### Crystals that contain nickel: calculated minimum optical phonon frequency, density, elastic constant C11 and bulk modulus

For 12 crystals that contain nickel, the minimum optical phonon frequency, density, elastic constant C11 and bulk modulus were calculated with EAM using LAMMPS, and the results are collected in the table below.

| crystal | structure | min. optical phonon at Γ (cm⁻¹) | density (g/cm³) | C11 (GPa) | bulk modulus (GPa) |
|---|---|---|---|---|---|
| Al2CoNi | I4/mmm | 166.68 | 6.2 | 292 | 156.6 |
| Fe4CoNi5 | P4/mmm | 64.14 | 8.5 | 267 | 146.9 |
| Fe2Co5Ni | P4/mmm | 79.53 | 8.6 | 266 | 161.6 |
| Fe2Ni3 | P-3m1 | 24.87 | 8.8 | 255 | 167.6 |
| Co3NiCu4 | P4/mmm | 74.47 | 8.9 | 265 | 146.7 |
| CoNi2Cu | P4mm | 144.65 | 8.9 | 290 | 163.5 |
| CoNi2Cu | R3m | 94.89 | 8.9 | 289 | 162.0 |
| CoNi2Pd2 | I4mm | 90.52 | 10.2 | 244 | 159.9 |
| NiPd | P3m1 | 48.53 | 10.4 | 238 | 156.4 |
| Fe4Ni3Pt | I4/mmm | 75.93 | 10.8 | 272 | 159.3 |
| Ni2Cu4Pt | R3m | 40.01 | 11.3 | 236 | 140.4 |
| Fe3Ni2Pt | P3m1 | 113.24 | 11.6 | 323 | 192.2 |

As a rule, though not in every case, the minimum optical phonon frequency is higher where the elastic constant C11 is higher. The tendency does not hold for Fe4CoNi5 and CoNi2Pd2. The elastic constant C11 is 267 GPa for Fe4CoNi5 and 244 GPa for CoNi2Pd2, while the minimum optical phonon frequency is 64.14 cm⁻¹ and 90.52 cm⁻¹ respectively, so the minimum optical phonon frequency of Fe4CoNi5 is lower. Although the elastic constant C11 of Al2CoNi (292 GPa) is close to that of CoNi2Cu (R3m) (289 GPa), their minimum optical phonon frequency differs markedly: 166.68 cm⁻¹ against 94.89 cm⁻¹.